Below are 8 crystals of space group P4/mmm that contain selenium with their volume per atom and density, each calculated with LDA using CP2K.

```
crystal	volume per atom (Å³)	density (g/cm³)
MgZnSe2	19.045	5.398
Ca2SeO	19.629	3.704
Ge2SeS	19.820	5.368
TeSe3	23.946	6.319
Sn2SeS	24.306	5.951
MgSnTeSe	25.832	5.618
SnPbSe2	26.268	7.647
SnPb3Se4	26.640	8.229
```

As a rule, the density is higher where the volume per atom is larger, with some exceptions. MgSnTeSe runs against this trend. Its volume per atom is larger than that of TeSe3 (25.832 Å³ against 23.946 Å³), yet its density is lower (5.618 g/cm³ against 6.319 g/cm³). A crystal's density is the ratio of its mean atomic mass to its volume per atom. For masses in u and volumes in Å³, the factor 1.6605 converts this ratio to g/cm³.